**Computed values of shear modulus, Debye temperature, longitudinal speed of sound and mean nearest-neighbour distance for crystals that contain titanium**

The following table holds calculated shear modulus, Debye temperature, longitudinal speed of sound and mean nearest-neighbour distance for 12 crystals that contain titanium. The calculations used GFN1-xTB and were run in tblite 0.8.0.

| crystal | shear modulus (GPa) | elastic Debye temperature (K) | longitudinal speed of sound (km/s) | mean nearest-neighbour distance (Å) |
|---|---|---|---|---|
| TiS2 (Pa-3) | 64.5 | 536.7 | 7.0 | 2.401 |
| Ti4MoN3 (P6_3/mmc) | 69.5 | 506.6 | 6.9 | 2.189 |
| TiC (rock salt) | 140.7 | 816.2 | 9.5 | 2.140 |
| Ti4VC5 (R-3m) | 132.2 | 782.8 | 9.1 | 2.105 |
| Ti3CN2 (C2/m) | 116.7 | 732.0 | 8.6 | 2.081 |
| TiVC2 (Fd-3m) | 128.1 | 759.5 | 8.6 | 2.076 |
| Ti5CN4 (C2/m) | 109.1 | 705.7 | 8.4 | 2.076 |
| HfTi5N6 (P2/m) | 109.8 | 605.2 | 7.0 | 2.056 |
| Ti2VCN2 (C2/m) | 113.2 | 705.3 | 8.1 | 2.015 |
| TiC (zinc blende) | 41.5 | 465.3 | 7.6 | 1.981 |
| TiSi4C5 (I-4m2) | 92.6 | 791.6 | 9.8 | 1.924 |
| TiSi4GeN8 (I-4) | 76.8 | 677.3 | 8.6 | 1.773 |

The table shows no clear relation between mean nearest-neighbour distance and longitudinal speed of sound. With 2.401 Å, TiS2 has the largest mean nearest-neighbour distance of all, while the mean nearest-neighbour distance of TiSi4GeN8, 1.773 Å, is the smallest in the table.